I calculated the band gap and net spin moment per atom for 12 crystals that contain oxygen with HSE06, using the unnamed plane-wave code, and list the results below. I took the structures from an earlier relaxation at the r2SCAN level. The mean atomic mass column comes from the formula alone, not from the calculations.

| crystal | structure | band gap (eV) | mean atomic mass (u) | net moment per atom (μB) |
|---|---|---|---|---|
| Mg4NiO5 | C2/m | 5.3 | 24 | 0.200 |
| Al2CoO4 | spinel | 4.8 | 25 | 0.429 |
| FeSbO4 | I-4m2 | 4.0 | 40 | 0.000 |
| TaCrO4 | I4_1md | 3.7 | 49 | 0.500 |
| FeSbO4 | Cmmm | 3.2 | 40 | 0.000 |
| VSnO4 | Cmmm | 2.8 | 39 | 0.167 |
| Sr2FeRuO6 | Fm-3m | 1.5 | 43 | 0.800 |
| Nb3VO8 | Cmmm | 0.0 | 38 | 0.333 |
| Ba2FePbO6 | Fm-3m | 0.0 | 63 | 0.400 |
| SrLuFe2O5 | P4/mmm | 0.0 | 50 | 1.000 |
| Ba2NbRuO6 | P4/mmm | 0.0 | 56 | 0.108 |
| HfTi2NbO8 | Cmmm | 0.0 | 41 | 0.083 |

In this set, knowing the mean atomic mass of a crystal tells little about its net spin moment per atom.